## Results for films with (111) faces: work function, surface energy and mean nearest-neighbour distance

This table holds calculated values of work function, surface energy and mean nearest-neighbour distance for 11 films with (111) faces. The calculations used PBEsol and were run in VASP.

```
crystal     crystal structure    film  work function (eV)  surface energy (J/m²)  mean nearest-neighbour distance (Å)
Mg3Bi(111)         Cu3Au type   7.9 Å                3.69                    0.5                               3.1769
CaCd3(111)         Cu3Au type  13.2 Å                3.41                    0.6                               3.1270
Cd3Au(111)         Cu3Au type   9.8 Å                4.44                    0.5                               2.9355
LiAl3(111)         Cu3Au type   4.6 Å                3.93                    0.8                               2.8131
ZnPt3(111)         Cu3Au type   4.5 Å                5.37                    1.8                               2.6933
TiZn3(111)         Cu3Au type  11.1 Å                3.93                    1.6                               2.6785
Ru3Sb(111)         Cu3Au type   6.8 Å                4.55                    1.4                               2.6699
Ir3Mo(111)         Cu3Au type   4.4 Å                5.27                    2.6                               2.5702
Fe3Pd(111)         Cu3Au type   6.4 Å                4.88                    2.2                               2.5461
Cu(111)                   fcc   6.2 Å                4.85                    1.6                               2.4985
Ni(111)                   fcc   6.0 Å                5.18                    2.3                               2.4249
```

In most pairs of crystals, the one with the larger work function also has the higher surface energy. ZnPt3(111) and Ni(111) go against this tendency. ZnPt3(111) has the larger work function (5.37 eV against 5.18 eV), yet its surface energy, 1.8 J/m², is lower than that of Ni(111), 2.3 J/m². No crystal in the table exceeds the work function of ZnPt3(111), and none falls below that of CaCd3(111).